The table below lists the volume per atom and elastic constant C13 of 12 crystals that contain aluminium. I calculated all values with MACE-MPA-0+D3(BJ) in MACE 0.3.16.

| crystal | volume per atom (Å³) | C13 (GPa) |
|---|---|---|
| Al4InSb4P (I-4) | 27.61 | 48.5 |
| Al2GaInSe6 (P-6m2) | 24.08 | 34.2 |
| Al4GaAs5 (I-4) | 22.80 | 72.5 |
| MgAl2Se2S2 (R-3m) | 22.18 | 24.6 |
| Al5As3P2 (R3m) | 21.66 | 58.4 |
| Al3AsP2 (P3m1) | 20.93 | 60.5 |
| AlInS3 (R32) | 19.40 | 61.7 |
| Al4As2PN (I-4) | 18.19 | 93.4 |
| ScAlIn2N4 (P-42m) | 13.83 | 113.5 |
| ScAlAg2O4 (P-6m2) | 12.53 | 78.4 |
| Y2Sc2AlN5 (R-3m) | 11.87 | 88.1 |
| Sc2Al2InN5 (R3m) | 10.35 | 101.8 |

No crystal in the table has an elastic constant C13 above that of ScAlIn2N4 (113.5 GPa) or below that of MgAl2Se2S2 (24.6 GPa). Crystals with a larger volume per atom mostly have a lower elastic constant C13. There are exceptions, such as Al4InSb4P and MgAl2Se2S2: Al4InSb4P has the larger volume per atom (27.61 Å³ against 22.18 Å³), yet its elastic constant C13 is higher (48.5 GPa against 24.6 GPa). Another pair that breaks the pattern is Al4GaAs5 and Al5As3P2. Of the two, Al4GaAs5 has the larger volume per atom (22.80 Å³ against 21.66 Å³), but its elastic constant C13 of 72.5 GPa is higher than the 58.4 GPa found for Al5As3P2. The 4 crystals that contain nitrogen have a mean elastic constant C13 of 99.2 GPa. For the others the mean is 54.9 GPa.